For 10 films with (11-20) faces, we calculated the band gap and ionisation energy. The calculations used revTPSS and were carried out in VASP. A separate method, PBEsol, was used to relax the structures first.

| crystal | crystal structure | film | band gap (eV) | ionisation energy (eV) |
|---|---|---|---|---|
| Pb2TeSe(11-20) | R-3m | 4.4 Å | 1.41 | 4.757 |
| CaSb2O6(11-20) | P-31m | 10.5 Å | 2.06 | 7.225 |
| Zn2SeS(11-20) | P3m1 | 7.8 Å | 2.69 | 6.047 |
| Zn3Cd2Se2S3(11-20) | R3m | 6.0 Å | 2.33 | 5.980 |
| Ga5As4P(11-20) | R3m | 7.9 Å | 0.99 | 5.042 |
| SrCdF4(11-20) | R-3m | 7.9 Å | 4.33 | 6.660 |
| SnPbSe2(11-20) | R-3m | 4.3 Å | 1.35 | 4.665 |
| LiNbO3(11-20) | R3c | 10.3 Å | 3.19 | 6.926 |
| Ga2In2Sb3As(11-20) | – | 9 Å, As at the surface | 1.06 | 4.900 |
| AlBP2(11-20) | R3m | 3.5 Å | 1.70 | 5.724 |

The band gap and the ionisation energy mostly move together. A larger band gap usually comes with a higher ionisation energy. Compare Pb2TeSe(11-20) with Ga5As4P(11-20). The band gap is 1.41 eV for Pb2TeSe(11-20) and 0.99 eV for Ga5As4P(11-20). The ionisation energy is 4.757 eV for Pb2TeSe(11-20) and 5.042 eV for Ga5As4P(11-20). So Pb2TeSe(11-20) has the larger band gap but the lower ionisation energy. Zn2SeS(11-20) and CaSb2O6(11-20) also go against the trend. Zn2SeS(11-20) has the larger band gap, at 2.69 eV against 2.06 eV. Yet its ionisation energy of 6.047 eV is lower than the 7.225 eV of CaSb2O6(11-20).